### Table of density and volume per atom: crystals that contain carbon

We calculated the density and volume per atom of 17 crystals that contain carbon with PBEsol in CP2K 2026.2 and give the results in the table.

| crystal | structure | density (g/cm³) | volume per atom (Å³) |
|---|---|---|---|
| Si4Ge2Sn3C5 | Cm | 5.09 | 15.69 |
| Ta2Nb2V2C5N | Pm | 9.13 | 10.97 |
| WSiC2 | P3m1 | 8.47 | 11.57 |
| La2H2C | I-4m2 | 3.89 | 24.94 |
| TaNbVCN2 | Pm | 9.37 | 10.78 |
| Si4Ge4PbC | Cm | 5.00 | 20.67 |
| TaC | zinc blende | 11.68 | 13.71 |
| ZrSi4Ge4C | R3m | 4.25 | 19.79 |
| LuYB4C4 | P4/m | 6.03 | 9.77 |
| TaWCN | Cm | 15.52 | 10.45 |
| Sc3InC | Pm-3m | 4.75 | 18.31 |
| V2C | CdI2 type | 5.92 | 10.66 |
| Si7C | P-4m2 | 2.49 | 17.41 |
| MgNi3C | Pm-3m | 6.49 | 10.86 |
| HfSnC2 | Cm | 8.27 | 16.12 |
| TaSi4Ge4C | R3m | 5.05 | 19.60 |
| TaNbVC2N | Pm | 9.17 | 10.95 |

No crystal here has a density above that of TaWCN, which is 15.52 g/cm³, and none has one below that of Si7C, which is 2.49 g/cm³. Sorting by density roughly sorts by volume per atom as well, but in the opposite direction. Compare TaC and LuYB4C4: the density is 11.68 g/cm³ for TaC and 6.03 g/cm³ for LuYB4C4, while the volume per atom is 13.71 Å³ and 9.77 Å³. So here the higher density goes with the larger volume per atom. Compared with LuYB4C4, the crystal TaC is denser despite its larger volume per atom. The explanation lies in the mean atomic mass, 96.5 u for TaC and 35.5 u for LuYB4C4. Density divides this mass by the volume per atom, so the heavier atoms give the higher value. Ta2Nb2V2C5N and V2C likewise do not follow the pattern. Ta2Nb2V2C5N has a higher density than V2C (9.13 g/cm³ and 5.92 g/cm³), while its volume per atom is larger, at 10.97 Å³ for Ta2Nb2V2C5N and 10.66 Å³ for V2C. Although Ta2Nb2V2C5N has more volume per atom than V2C, it is the denser crystal. Its atoms weigh 60.3 u on average, while those of V2C weigh 38.0 u. With density equal to mean atomic mass divided by volume per atom, that accounts for the result. Averaged over the 4 crystals that contain nitrogen, the density is 10.80 g/cm³. Over the rest it is 5.95 g/cm³.